Collected here are 11 crystals that contain tin together with their mean nearest-neighbour distance, transverse speed of sound and longitudinal speed of sound, as calculated in MACE with MACE-MPA-0+D3(BJ).

\begin{tabular}{lrrrr}
\hline
crystal & structure & mean nearest-neighbour distance (Å) & transverse speed of sound (km/s) & longitudinal speed of sound (km/s) \\
\hline
SnSiO4 & C222\_1 & 1.693 & 1.9 & 2.739 \\
Si2GeSnO8 & Immm & 1.833 & 5.1 & 8.880 \\
SiGe2SnO8 & Imm2 & 1.853 & 4.6 & 8.148 \\
SiGeSn2O8 & Cmmm & 1.870 & 4.4 & 7.831 \\
HfTiSn2O8 & Imm2 & 2.013 & 3.6 & 6.796 \\
CdSnO3 & R32 & 2.121 & 2.6 & 5.472 \\
SnC & zinc blende & 2.171 & 2.7 & 5.738 \\
SrSnO3 & cubic perovskite & 2.211 & 3.8 & 6.554 \\
Sr2SnPbO6 & Fm-3m & 2.233 & 3.2 & 5.756 \\
BaSnO3 & cubic perovskite & 2.251 & 3.5 & 6.050 \\
Ba3Hf2SnO9 & P-3m1 & 2.256 & 3.5 & 5.987 \\
\hline
\end{tabular}

On the whole, the transverse speed of sound is higher where the longitudinal speed of sound is higher, although the rule is not strict. Not every pair fits, however. Compared with SrSnO3, HfTiSn2O8 has the higher longitudinal speed of sound, 6.796 km/s against 6.554 km/s, and still its transverse speed of sound of 3.6 km/s is lower than the 3.8 km/s of SrSnO3. Averaged over the 3 crystals that contain germanium, the transverse speed of sound comes to 4.7 km/s. For the remaining crystals the mean is 3.1 km/s.